**Mean nearest-neighbour distance and minimum direct gap of crystals of space group Immm**

We report the mean nearest-neighbour distance and minimum direct gap of 12 crystals of space group Immm. The values were obtained from PBE calculations in the unnamed plane-wave code. The calculations do not provide the mean atomic mass. It is obtained from the formula of each crystal.

```
crystal,mean nearest-neighbour distance (Å),mean atomic mass (u),minimum direct gap (eV)
TiGe3O8,1.909,32.81,1.6
YGa2N3,2.146,45.06,0.8
Si3GeO8,1.788,23.74,3.5
TaNbO5,1.942,50.55,2.1
Mg3Zn2O5,2.126,28.37,2.8
Sc2GaN3,2.190,33.61,1.7
Si3SnO8,1.812,27.58,3.3
TiSn3O8,2.022,44.33,1.7
YAl2N3,2.080,30.82,2.0
Rb2NiTe2,3.014,96.97,0.6
LiC,1.727,9.48,3.6
Sc2AlN3,2.140,26.49,1.6
```

The mean nearest-neighbour distance is largest for Rb2NiTe2 and smallest for LiC. On the whole, the mean nearest-neighbour distance and the minimum direct gap move in opposite directions, with a larger mean nearest-neighbour distance mostly matching a smaller minimum direct gap.

A departure from this pattern appears for Mg3Zn2O5 and TiGe3O8. The mean nearest-neighbour distance is larger for Mg3Zn2O5 (2.126 Å) than for TiGe3O8 (1.909 Å), yet the minimum direct gap is larger for Mg3Zn2O5 (2.8 eV) than for TiGe3O8 (1.6 eV). The comparison of Sc2GaN3 with Sc2AlN3 also departs from the tendency. The mean nearest-neighbour distance is 2.190 Å for Sc2GaN3 and 2.140 Å for Sc2AlN3, so it is larger for Sc2GaN3. The minimum direct gap of Sc2GaN3, 1.7 eV, is nonetheless larger than the 1.6 eV obtained for Sc2AlN3. YGa2N3 and Mg3Zn2O5 match closely in mean nearest-neighbour distance (2.146 Å, 2.126 Å) but not in minimum direct gap (0.8 eV, 2.8 eV).